**Results for films that contain zinc: electron affinity and minimum direct gap**

This table holds the electron affinity and minimum direct gap of 7 films that contain zinc. All values were computed in SIESTA at the PBEsol level. Before these calculations, the structures had been relaxed with HSE06.

| crystal | crystal structure | film | electron affinity (eV) | minimum direct gap (eV) |
|---|---|---|---|---|
| SrZn2P2(11-20) | P-3m1 | 4.0 Å | 2.319 | 1.84 |
| LaZnPO(100) | P4/nmm | 12.0 Å | 2.583 | 1.17 |
| ZnCN2(110) | I-42d | 12.4 Å | 2.642 | 3.66 |
| MgZnSe2(110) | I-42d | 4.1 Å | 3.171 | 3.10 |
| TiZnO3(10-11) | R-3 | 16.7 Å | 3.655 | 3.04 |
| Zn4CdTeSe4(11-20) | R3m | 8.2 Å | 3.831 | 1.73 |
| Zn3Hg2Se5(100) | Imm2 | 6.2 Å | 4.057 | 1.59 |

The electron affinity is largest for Zn3Hg2Se5(100) (4.057 eV) and smallest for SrZn2P2(11-20) (2.319 eV). Sorted by minimum direct gap, the crystals show no clear pattern in their electron affinities. Taking only the 3 crystals that contain selenium, the mean electron affinity comes to 3.686 eV, against 2.800 eV for the remaining ones.